Crystals of space group C222: volume per atom and formation energy

The table lists the volume per atom and formation energy of 7 crystals of space group C222, calculated with SevenNet-0 in SevenNet.

| crystal | volume per atom (Å³) | formation energy (eV/atom) |
|---|---|---|
| CuAuSn8 | 25.5 | -0.0422 |
| Si2SnO6 | 16.6 | -2.3226 |
| Si2GeO6 | 14.9 | -2.4219 |
| Ba2Si3Ge | 26.9 | -0.4368 |
| Ti2CO6 | 15.4 | -2.3827 |
| ZrHfTi2O8 | 13.2 | -3.2505 |
| AuPtSn8 | 25.6 | -0.2111 |

CuAuSn8 and ZrHfTi2O8 mark the two ends of the range in formation energy, with -0.0422 eV/atom and -3.2505 eV/atom. Most crystals with a larger volume per atom also have a higher formation energy, with some exceptions. Compare Ba2Si3Ge and CuAuSn8. With 26.9 Å³, the volume per atom of Ba2Si3Ge is larger than the 25.5 Å³ of CuAuSn8, yet its formation energy, -0.4368 eV/atom, is lower than -0.0422 eV/atom. Crystals that contain oxygen, 4 in number, average -2.5944 eV/atom in formation energy, compared with -0.2300 eV/atom for the rest.